This page collects 9 films that contain fluorine together with their band gap and surface energy, which we calculated with PBEsol using Quantum ESPRESSO.

```
crystal        crystal structure    film  band gap (eV)  surface energy (J/m²)
Cs4PF(100)                Pmn2_1   5.7 Å            0.0                  0.128
Cs2PdF6(110)               Fm-3m   6.3 Å            2.3                  0.140
Cs2NiF6(110)               Fm-3m  12.5 Å            1.5                  0.162
SnF2(001)             P2_12_12_1  16.3 Å            3.3                  0.183
NaAgH2F4(010)               C2/m   8.8 Å            2.7                  0.220
YF3(10-10)                 P-3m1  10.2 Å            7.0                  0.406
BaCaF4(11-20)               R-3m   6.2 Å            5.4                  0.434
SrF2(110)               fluorite   8.2 Å            5.6                  0.568
LiF(110)               rock salt   4.3 Å            5.7                  0.894
```

The surface energy ranges from 0.128 J/m² for Cs4PF(100) up to 0.894 J/m² for LiF(110). As a rule of thumb for this table, a larger band gap goes along with a higher surface energy, though not in every case. The tendency does not hold for YF3(10-10) and SrF2(110). Although the band gap of YF3(10-10) is larger (7.0 eV against 5.6 eV), its surface energy is lower than that of SrF2(110) (0.406 J/m² against 0.568 J/m²).